Calculated formation energy and mean nearest-neighbour distance of crystals of space group I4/mmm

Here we summarize SCAN calculations in VASP 6.6.1 of the formation energy and mean nearest-neighbour distance for 11 crystals of space group I4/mmm.

```json
[
  {"crystal": "TiAl4", "formation energy (eV/atom)": -0.187, "mean nearest-neighbour distance (Å)": 2.7939},
  {"crystal": "Al4Cu", "formation energy (eV/atom)": -0.110, "mean nearest-neighbour distance (Å)": 2.6655},
  {"crystal": "Sb2SeO2", "formation energy (eV/atom)": -0.908, "mean nearest-neighbour distance (Å)": 2.4330},
  {"crystal": "Cs2Pb2I5Br", "formation energy (eV/atom)": -1.316, "mean nearest-neighbour distance (Å)": 3.3405},
  {"crystal": "As2SeO2", "formation energy (eV/atom)": -0.518, "mean nearest-neighbour distance (Å)": 2.2887},
  {"crystal": "Bi2SeO2", "formation energy (eV/atom)": -0.927, "mean nearest-neighbour distance (Å)": 2.5137},
  {"crystal": "WSi2", "formation energy (eV/atom)": -0.278, "mean nearest-neighbour distance (Å)": 2.5835},
  {"crystal": "Sn4PbS5", "formation energy (eV/atom)": -0.435, "mean nearest-neighbour distance (Å)": 2.8399},
  {"crystal": "HfSi2", "formation energy (eV/atom)": -0.265, "mean nearest-neighbour distance (Å)": 2.6587},
  {"crystal": "MoSi2", "formation energy (eV/atom)": -0.456, "mean nearest-neighbour distance (Å)": 2.5857},
  {"crystal": "Hf3Nb2S10", "formation energy (eV/atom)": -1.072, "mean nearest-neighbour distance (Å)": 2.6464}
]
```

Of all the crystals listed, Cs2Pb2I5Br has the largest mean nearest-neighbour distance (3.3405 Å) and As2SeO2 the smallest (2.2887 Å). Across the table, the formation energy does not follow the mean nearest-neighbour distance in any obvious way. A similar mean nearest-neighbour distance does not mean a similar formation energy. For HfSi2 and Hf3Nb2S10 the mean nearest-neighbour distance is 2.6587 Å and 2.6464 Å, but the formation energy is −0.265 eV/atom and −1.072 eV/atom. Along As2SeO2 2.2887 Å, Sb2SeO2 2.4330 Å, Bi2SeO2 2.5137 Å, where one element moves down its group and the rest stays the same, the mean nearest-neighbour distance goes up at every step.